### Crystals with the half-Heusler structure that contain silicon and their calculated shear modulus, bulk modulus and lattice parameter a

The table below gives shear modulus, bulk modulus and lattice parameter a for 10 crystals with the half-Heusler structure that contain silicon. All values were obtained from PET-OMat-S calculations carried out in UPET.

| crystal | shear modulus (GPa) | bulk modulus (GPa) | a (Å) |
|---|---|---|---|
| HfVSi | 14.0 | 79.74 | 6.112 |
| TiPdSi | 60.9 | 152.45 | 5.874 |
| RuWSi | 71.3 | 237.04 | 5.827 |
| NbNiSi | 57.7 | 180.95 | 5.674 |
| TaNiSi | 65.1 | 196.54 | 5.657 |
| NiPtSi | 40.9 | 182.85 | 5.613 |
| NiPdSi | 35.3 | 158.42 | 5.596 |
| CoSiGe | 53.8 | 146.63 | 5.514 |
| VNiSi | 72.5 | 157.98 | 5.470 |
| NiCuSi | 12.9 | 146.55 | 5.430 |

No systematic connection between the bulk modulus and the lattice parameter a is apparent in these results. The largest lattice parameter a in the table belongs to HfVSi (6.112 Å), and the smallest to NiCuSi (5.430 Å). For VNiSi 5.470 Å, NbNiSi 5.674 Å, TaNiSi 5.657 Å, which varies one element down a group of the periodic table, the lattice parameter a rises at some steps and falls at others. A mean lattice parameter a of 5.573 Å is found for the 6 crystals that contain nickel, compared with 5.832 Å for the rest.